Crystals of space group P-3m1: elastic constant C33, transverse speed of sound and volume per atom

The elastic constant C33, transverse speed of sound and volume per atom in the following table were computed in SevenNet 0.13.0 with SevenNet-0, for 14 crystals of space group P-3m1. The mean atomic mass is given by the formula alone, so it is not a calculated result.

```
crystal,C33 (GPa),mean atomic mass (u),transverse speed of sound (km/s),volume per atom (Å³)
VMnBi2,82.5,131.0,1.47,23.02
KLiNb2Se4,105.5,68.5,2.25,20.88
PdPtTe2,116.8,139.2,0.90,22.37
Ce2TeS2,65.7,94.4,1.90,28.93
HfTaC2,609.2,95.9,3.16,12.31
Mg3SeO2,203.2,30.6,3.68,13.03
Mg3SO2,185.8,22.8,4.14,12.20
Cu5Au3Sn8,103.7,116.1,1.28,20.82
Sc3C2Br,164.8,39.8,3.34,15.67
Mg3As2,80.5,44.6,2.20,21.74
AlGaCu2O4,507.8,36.0,3.20,10.79
GaInCu2O4,380.6,47.0,2.27,12.79
Li5Al4,77.2,15.8,3.13,16.09
Hf2TiCN2,438.5,74.1,3.44,11.32
```

Crystals with a larger volume per atom mostly have a lower elastic constant C33. This does not hold for PdPtTe2 and Li5Al4. Although PdPtTe2 has a larger volume per atom, 22.37 Å³ against 16.09 Å³, its elastic constant C33 of 116.8 GPa is higher than the 77.2 GPa of Li5Al4. Compare HfTaC2 and Mg3SO2. Their volumes per atom are 12.31 Å³ and 12.20 Å³, nearly equal, but their elastic constants C33 are 609.2 GPa and 185.8 GPa.